## A table of formation energy and mean nearest-neighbour distance for crystals of space group Cmcm

We calculated the formation energy and mean nearest-neighbour distance of 6 crystals of space group Cmcm with rVV10, using the unnamed code. The results are shown in the table below.

| crystal | formation energy (eV/atom) | mean nearest-neighbour distance (Å) |
|---|---|---|
| AuO2 | 0.083 | 2.01 |
| MoSe3 | −0.027 | 2.42 |
| TaSe5 | −0.324 | 2.58 |
| MoS3 | −0.325 | 2.25 |
| CdS | −0.523 | 2.71 |
| MoO3 | −2.066 | 1.81 |

The formation energy and the mean nearest-neighbour distance show no clear connection in these results. Consider the series MoO3 −2.066 eV/atom, MoS3 −0.325 eV/atom, MoSe3 −0.027 eV/atom. Only one element changes here, each time to the next one down the same group, and the formation energy goes up at each step. Among these crystals, the formation energy is highest for AuO2, where it reaches 0.083 eV/atom. It is lowest for MoO3, at −2.066 eV/atom.